For this table I ran GPAW with PBE+D3(BJ) on 9 films that contain oxygen and took their electron affinity, ionisation energy and band gap from the output. The structures themselves come from an earlier relaxation with PBE.

| crystal | crystal structure | film | electron affinity (eV) | ionisation energy (eV) | band gap (eV) |
|---|---|---|---|---|---|
| Be3Se2O(11-20) | – | 11 Å, O at the surface | 2.008 | 5.17 | 3.17 |
| AlGaO3(100) | C2/m | 5.9 Å | 3.855 | 6.85 | 2.99 |
| ZnBe3O4(010) | Amm2 | 17.0 Å | 4.048 | 6.54 | 2.49 |
| SiGeN2O(010) | Cc | 8.6 Å | 4.066 | 6.37 | 2.31 |
| Al2O3(010) | Pnnm | 14.6 Å | 4.165 | 7.39 | 3.22 |
| SiGeO4(110) | C222_1 | 5.1 Å | 4.186 | 8.41 | 4.22 |
| SiO2(001) | rutile | 6.7 Å | 4.551 | 6.90 | 2.35 |
| GeSnO4(010) | P2_12_12 | 5.1 Å | 6.460 | 7.20 | 0.74 |
| GeO2(001) | rutile | 8.7 Å | 6.580 | 7.01 | 0.43 |

There is a loose tendency for crystals with a higher ionisation energy to have a larger electron affinity too. One case that goes against this is SiGeO4(110) and GeO2(001): SiGeO4(110) has the higher ionisation energy of the two (8.41 eV against 7.01 eV), yet its electron affinity of 4.186 eV is smaller than the 6.580 eV of GeO2(001). Take SiO2(001) and GeO2(001): the ionisation energy hardly differs (6.90 eV against 7.01 eV), while the electron affinity goes from 4.551 eV to 6.580 eV. The ionisation energy ranges from 5.17 eV for Be3Se2O(11-20) up to 8.41 eV for SiGeO4(110).